The table below lists the distance to the site's neighbours, maximum atomic spin moment and density of states near the Fermi level of 14 manganese-doped crystals, all calculated with r2SCAN in VASP 6.6.1.

```
crystal    crystal structure                      defect  mean distance to neighbours (Å)  max. spin moment of an atom (μB)  DOS within 0.4 eV of the Fermi level (states/eV per atom)
Ti                       fcc  Mn-doped, cell of 27 atoms                            2.911                             3.737                                                      1.514
Fe                       bcc  Mn-doped, cell of 32 atoms                            2.526                             3.433                                                      0.786
Al2Cu                  P-3m1  Mn-doped, cell of 27 atoms                            2.708                             3.382                                                      0.298
AlMoB                   Cmcm  Mn-doped, cell of 30 atoms                            2.319                             2.708                                                      0.243
Rh3Pb2Se2               R-3m  Mn-doped, cell of 28 atoms                            2.929                             4.487                                                      0.381
Rh                       fcc  Mn-doped, cell of 27 atoms                            2.680                             3.624                                                      1.293
AlRu               CsCl type  Mn-doped, cell of 32 atoms                            2.568                             3.047                                                      0.725
BaAl9Fe2              P6/mmm  Mn-doped, cell of 24 atoms                            2.507                             2.399                                                      0.402
Al5Cu                  P-3m1  Mn-doped, cell of 24 atoms                            2.707                             3.279                                                      0.384
Al5CuWMo              P4/mmm  Mn-doped, cell of 32 atoms                            2.653                             2.508                                                      0.168
Al4RhIr               P4/mmm  Mn-doped, cell of 24 atoms                            2.572                             2.606                                                      0.305
TaSiAs                P4/nmm  Mn-doped, cell of 24 atoms                            2.665                             3.177                                                      0.231
Mg6GaCu                 Amm2  Mn-doped, cell of 32 atoms                            2.930                             3.969                                                      0.329
Ta2NbRu3              P4/mmm  Mn-doped, cell of 24 atoms                            2.917                             4.002                                                      0.867
```

On the whole, distance to the site's neighbours and maximum atomic spin moment go together here: where the distance to the site's neighbours is larger, the maximum atomic spin moment is usually larger too. Exceptions exist. Take Mn-doped Al5CuWMo: its distance to the site's neighbours, 2.653 Å, is larger than that of Mn-doped Fe, 2.526 Å. Yet its maximum atomic spin moment, 2.508 μB, is smaller than that of Mn-doped Fe, 3.433 μB.